**Calculated values: minimum direct gaps of crystals that contain calcium**

Below are 14 crystals that contain calcium with their minimum direct gaps. The values come from calculations with mBJ, run in VASP 6.6.1. The structures were not relaxed with the method used here. They were relaxed with r2SCAN first. The mean atomic mass comes from the chemical formula, not from the calculations.

```
crystal            structure  mean atomic mass (u)  minimum direct gap (eV)
Ca3SiSe                 Imma                    45                      0.8
SrCa2Te3               P-3m1                    92                      3.1
CaTiO3      cubic perovskite                    27                      3.5
SrCaGaSbO6               I-4                    42                      3.5
CaZnO2                   R3m                    34                      3.7
CaSn2PbO6             P4/mmm                    58                      3.9
Ca3WO6                 Fm-3m                    40                      4.0
Ca2TiSnO6             P4/mmm                    34                      4.0
CaZr2PbO6             P4/mmm                    53                      4.0
CaLa2TiO6                R-3                    46                      4.1
BaCaZr2O6              Fm-3m                    46                      4.2
CaSnO3      cubic perovskite                    41                      4.2
CaHfAl2O6              I-42m                    37                      4.7
CaHf2O5                 Cmcm                    60                      6.4
```

The minimum direct gap does not follow the mean atomic mass in any clear way. The minimum direct gap ranges from 0.8 eV for Ca3SiSe to 6.4 eV for CaHf2O5.